Calculations with SevenNet-0 in SevenNet gave the volume per atom and formation energy listed here for 10 crystals that contain oxygen.

```
crystal             volume per atom (Å³)  formation energy (eV/atom)
YAlO3 (P6_3/mmc)                    12.1                      -3.264
ZnSiO3 (R32)                         9.2                      -2.047
CsNaTa2O6 (Amm2)                    13.6                      -2.547
LaSc5Al2O12 (Cm)                    11.9                      -3.358
Sr2GaAuO4 (P4/mmm)                  15.1                      -1.732
SiSn3O8 (R-3)                       10.5                      -1.733
BaSrZr2O6 (P4/mmm)                  15.1                      -3.247
Li4TeSeO8 (Amm2)                    12.0                      -1.435
Ba2LaTaO6 (Pmm2)                    18.7                      -3.044
NaLi7HfO6 (P1)                       9.8                      -2.160
```

No clear connection between the volume per atom and the formation energy appears in these data. Ba2LaTaO6 has the largest volume per atom, 18.7 Å³, while ZnSiO3 has the smallest, 9.2 Å³. The volume per atom hardly differs between LaSc5Al2O12 (11.9 Å³) and Li4TeSeO8 (12.0 Å³), while the formation energy does: -3.358 eV/atom against -1.435 eV/atom.